# Results for crystals that contain ruthenium: mean nearest-neighbour distance, formation energy and density

The table lists the mean nearest-neighbour distance, formation energy and density of 17 crystals that contain ruthenium, calculated with PBE in VASP 6.6.1. The mean atomic mass followed directly from the chemical formula. Some of these crystals exist only on paper, and the calculations did not show whether all of them can be made.

\begin{tabular}{lrrrr}
\hline
crystal & mean atomic mass (u) & mean nearest-neighbour distance (Å) & formation energy (eV/atom) & density (g/cm³) \\
\hline
FeCo2Ni2Ru (Pm) & 65.4 & 2.507 & 0.0939 & 9.4 \\
RhRu (C2/m) & 102.0 & 2.675 & 0.0261 & 12.2 \\
RhRu2 (C2/c) & 101.7 & 2.662 & 0.0022 & 12.2 \\
LaRu2 (cubic Laves) & 113.7 & 2.882 & -0.0948 & 9.9 \\
Ga3Ru5 (Cmmm) & 89.3 & 2.612 & -0.0999 & 10.6 \\
ZrRu2W (P4/mmm) & 119.3 & 2.727 & -0.1581 & 12.0 \\
RuWSi (P-62m) & 104.3 & 2.450 & -0.2268 & 12.2 \\
IrRuSi4 (P4/mmm) & 67.6 & 2.464 & -0.3623 & 7.3 \\
TiTaCoRu (P4mm) & 97.2 & 2.645 & -0.4003 & 11.0 \\
ZrNbRu2 (P4/mmm) & 96.6 & 2.772 & -0.4096 & 9.6 \\
Pd3RuSi2Ge2 (Pm) & 77.7 & 2.472 & -0.4814 & 8.4 \\
Al7Ni2Cu3Ru2 (P4mm) & 49.9 & 2.553 & -0.4850 & 6.3 \\
Al4AgRhRu2 (R-3m) & 65.1 & 2.575 & -0.6171 & 7.7 \\
Y2Ru2SiGe (Pmn2\_1) & 80.1 & 2.640 & -0.7610 & 7.2 \\
Sc2TaNbRu4Si4 (Pm) & 73.4 & 2.535 & -0.7627 & 7.9 \\
Hf4RuN5 (I4/mmm) & 88.5 & 2.192 & -1.3354 & 12.9 \\
SrCa3Sc2Ru2O12 (R3) & 34.6 & 2.062 & -2.4812 & 4.6 \\
\hline
\end{tabular}

At the top of the range in density stood Hf4RuN5 with 12.9 g/cm³, and at the bottom SrCa3Sc2Ru2O12 with 4.6 g/cm³. Where the density was higher, the mean atomic mass was usually higher too.

Hf4RuN5 and LaRu2 went against this. Hf4RuN5 had the higher density, 12.9 g/cm³ against 9.9 g/cm³, but its mean atomic mass, 88.5 u, was lower than the 113.7 u of LaRu2. The volume per atom was 19.09 Å³ for LaRu2 and 11.42 Å³ for Hf4RuN5. That difference explained why LaRu2 was the less dense one even though its atoms were heavier.